Table of ionisation energy, band gap and electron affinity for films with (11-20) faces

The table holds the ionisation energy, band gap and electron affinity of 9 films with (11-20) faces. All values are my own calculations with PBEsol+D3, run in SIESTA. Before these calculations I relaxed the structures with PBE.

| crystal | crystal structure | film | ionisation energy (eV) | band gap (eV) | electron affinity (eV) |
|---|---|---|---|---|---|
| InAlN2(11-20) | P3m1 | 8.3 Å | 5.23 | 1.0 | 4.253 |
| MgZn3Se2S2(11-20) | P3m1 | 6.0 Å | 5.90 | 2.7 | 3.201 |
| GaAlSb2(11-20) | R3m | 11.0 Å | 4.59 | 0.6 | 4.000 |
| AlIn2As2P(11-20) | P3m1 | 4.2 Å | 5.39 | 1.8 | 3.539 |
| AlGaO3(11-20) | R3c | 7.4 Å | 7.05 | 2.1 | 4.966 |
| MgZnO2(11-20) | P3m1 | 9.9 Å | 5.55 | 2.1 | 3.475 |
| MgCd2SeS2(11-20) | P3m1 | 6.3 Å | 5.89 | 2.2 | 3.712 |
| Zn3CdO4(11-20) | P3m1 | 8.4 Å | 5.66 | 1.1 | 4.595 |
| Zn2CdO3(11-20) | P3m1 | 10.1 Å | 5.71 | 0.9 | 4.856 |

In this set the ionisation energy is lowest for GaAlSb2(11-20) (4.59 eV) and highest for AlGaO3(11-20) (7.05 eV). Crystals with a higher ionisation energy mostly have a larger band gap as well, though not without exceptions. Zn2CdO3(11-20) does not fit this: its ionisation energy is higher than that of AlIn2As2P(11-20) (5.71 eV against 5.39 eV), yet its band gap is smaller (0.9 eV against 1.8 eV). The 4 crystals that contain oxygen have a mean ionisation energy of 5.99 eV, the others one of 5.40 eV.